Calculated elastic constant C12, elastic constant C11 and volume per atom of crystals that contain copper

Listed below are 18 crystals that contain copper and their elastic constant C12, elastic constant C11 and volume per atom, each computed in MACE 0.3.16 with MACE-MPA-0.

```
crystal          structure  C12 (GPa)  C11 (GPa)  volume per atom (Å³)
AlCuTe2                R3m      39.30      78.08                28.214
La2CuAgSi2           P-6m2      43.16     123.51                22.925
Ti3CuAgP6TeO24          R3      51.27     135.69                13.566
Mg3Cu5SeS7            P3m1      52.19      86.42                20.358
MnCu2PbS4            I-42m      55.65      72.34                20.939
TiMnCu2S4            I-42m      63.28      82.63                19.578
InCuAg                P3m1      74.50     130.68                17.628
FeNi4CuS8            F-43m      74.67     179.45                15.170
GaCuSO                P3m1      94.26     101.15                15.502
Al2Ga2Cu7            P-6m2     100.03     190.33                13.631
MnCu3           Cu3Au type     113.15     148.83                12.702
AlCuIr                P3m1     114.68     255.40                13.676
CoCuSi4               R-3m     116.22     180.26                13.809
CoCu2            CdI2 type     117.32     270.63                11.559
Ga2CuO4             spinel     124.54     185.98                10.717
FeCo3Cu3W            P-4m2     153.24     249.58                11.823
Ni4Cu5Pt            P4/mmm     161.67     169.87                11.923
Cu2Pt3               P-3m1     173.48     196.84                15.364
```

The elastic constants C11 range from 72.34 GPa for MnCu2PbS4 to 270.63 GPa for CoCu2. In general, the elastic constant C11 is higher where the elastic constant C12 is higher. This does not hold for Ni4Cu5Pt compared with AlCuIr. With a higher elastic constant C12, 161.67 GPa versus 114.68 GPa, Ni4Cu5Pt nonetheless has a lower elastic constant C11, 169.87 GPa versus 255.40 GPa.